### Calculated distance to the site's neighbours, change in volume per atom and density of states near the Fermi level of point defects in crystals that contain niobium

Here we collect 16 point defects in crystals that contain niobium together with their distance to the site's neighbours, change in volume per atom and density of states near the Fermi level. Every value was calculated with PBEsol, using Quantum ESPRESSO.

| crystal | crystal structure | defect | mean distance to neighbours (Å) | change in volume (%) | DOS within 0.4 eV of the Fermi level (states/eV per atom) |
|---|---|---|---|---|---|
| Nb3AsP2 | Cm | 16.7% C | 2.3963 | -1.948 | 0.296 |
| Nb3Al | Pm-3n | 12.5% Zn | 2.8761 | -0.221 | 1.261 |
| NbN | NiAs type | 25% Ta | 2.1885 | -0.042 | 0.200 |
| Nb3W3C5 | Cm | 16.7% Sc | 2.2062 | 0.197 | 0.362 |
| TiNbMo2N4 | P2/m | 25% W | 2.1551 | 0.203 | 0.331 |
| NbC | rock salt | B-doped, cell of 32 atoms | 2.2496 | 0.524 | 0.365 |
| Ti3NbO8 | Cmmm | 12.5% N | 1.9297 | 0.587 | 0.000 |
| KNb4O5F | P4/mmm | B-doped, cell of 33 atoms | 2.1193 | 0.988 | 0.335 |
| TaNbW2 | P2/m | 25% Zr | 2.8104 | 1.001 | 0.769 |
| TaNbN2 | Pmm2 | 25% C | 2.2184 | 1.240 | 0.336 |
| NbMoN2 | P-6m2 | Sn-doped, cell of 36 atoms | 2.3493 | 2.235 | 0.391 |
| Nb2PN | P6_3/mmc | 25% Se | 2.7427 | 2.328 | 0.521 |
| Nb2WCN2 | P3m1 | P-doped, cell of 24 atoms | 2.3357 | 3.876 | 0.170 |
| Ta3Nb3C2N | P3 | 25% S | 2.3345 | 4.080 | 0.372 |
| TiNbN2 | I4_1/amd | 12.5% S | 2.4055 | 7.195 | 0.445 |
| TaNbVN3 | P-6 | 16.7% S | 2.3145 | 8.611 | 0.399 |

As a rule of thumb, a larger distance to the site's neighbours goes with a higher density of states near the Fermi level in this table, with some exceptions. Nb3AsP2 with 16.7% C and B-doped NbC go against this. Although Nb3AsP2 with 16.7% C has the larger distance to the site's neighbours of the two (2.3963 Å and 2.2496 Å), its density of states near the Fermi level of 0.296 states/eV per atom is lower than the 0.365 states/eV per atom of B-doped NbC. Of all the crystals in the table, Nb3Al with 12.5% Zn has the highest density of states near the Fermi level, 1.261 states/eV per atom, and Ti3NbO8 with 12.5% N the lowest, 0.000 states/eV per atom.